Outward shift of the neighbours, defect formation energy and maximum shift of a host atom of point defects in crystals that contain aluminium

The outward shift of the neighbours, defect formation energy and maximum shift of a host atom of 13 point defects in crystals that contain aluminium were computed at the PBE level with VASP 6.6.1. The table below collects the results.

| crystal | crystal structure | defect | mean outward shift of neighbours (Å) | defect formation energy (eV) | max. shift of a host atom (Å) |
|---|---|---|---|---|---|
| Al2SeS | Pmn2_1 | Al vacancy (next to 1 Al and 3 S), cell of 31 atoms | 0.1 | 2.88 | 0.79 |
| Y3Sc2AlN6 | P3m1 | Y-on-Sc antisite (site 2 of 2), cell of 36 atoms | 0.1 | 0.57 | 0.07 |
| VAlC2 | P3m1 | Al-on-V antisite (5-fold site), cell of 32 atoms | 0.1 | 0.93 | 0.09 |
| ScAl3N4 | Pm-3m | N vacancy (next to 4 Al and 2 Sc), cell of 31 atoms | 0.0 | 4.03 | 0.18 |
| Al2NiCu | P4/mmm | Cu-on-Al antisite, cell of 32 atoms | 0.0 | 0.44 | 0.11 |
| AlGa2As3 | P3m1 | Al-on-Ga antisite (site 2 of 2), cell of 24 atoms | 0.0 | -0.28 | 0.01 |
| TiAl10Mo | P312 | Al vacancy (site 3 of 5), cell of 35 atoms | 0.0 | 2.05 | 0.13 |
| Al5CuWMo | Cmmm | Cu vacancy, +1.5% biaxial strain in the (110) plane, cell of 31 atoms | 0.0 | 1.46 | 0.03 |
| AlCu | WC type | Al vacancy, cell of 35 atoms | 0.0 | 0.20 | 0.07 |
| Al6C3N2 | R-3m | C vacancy (4-fold site), cell of 32 atoms | -0.1 | 2.22 | 0.24 |
| AlGaO3 | C2/m | Al-on-Ga antisite, cell of 30 atoms | -0.1 | -2.95 | 0.08 |
| BaSrAl8 | C2/m | Al vacancy (site 2 of 3), cell of 29 atoms | -0.1 | 1.20 | 0.22 |
| Al3SbAs2 | P3m1 | Sb vacancy (site 2 of 2), cell of 35 atoms | -0.2 | 2.73 | 0.63 |

As a tendency, the defect formation energy was higher for crystals with a larger maximum shift of a host atom. The Cu-on-Al antisite in Al2NiCu and the Cu vacancy in Al5CuWMo did not follow this tendency. The Cu-on-Al antisite in Al2NiCu had the larger maximum shift of a host atom of the two (0.11 Å against 0.03 Å), but its defect formation energy of 0.44 eV was lower than the 1.46 eV of the Cu vacancy in Al5CuWMo. Another exception was found for the C vacancy in Al6C3N2 and the N vacancy in ScAl3N4. The maximum shift of a host atom of the C vacancy in Al6C3N2, 0.24 Å, was larger than that of the N vacancy in ScAl3N4, 0.18 Å, but the defect formation energy of the C vacancy in Al6C3N2, 2.22 eV, was lower than that of the N vacancy in ScAl3N4, 4.03 eV. The largest maximum shift of a host atom was found for the Al vacancy in Al2SeS, at 0.79 Å. The smallest maximum shift of a host atom belonged to the Al-on-Ga antisite in AlGa2As3, at 0.01 Å. Defect energies were given for neutral defects, with atoms exchanged with the pure elements.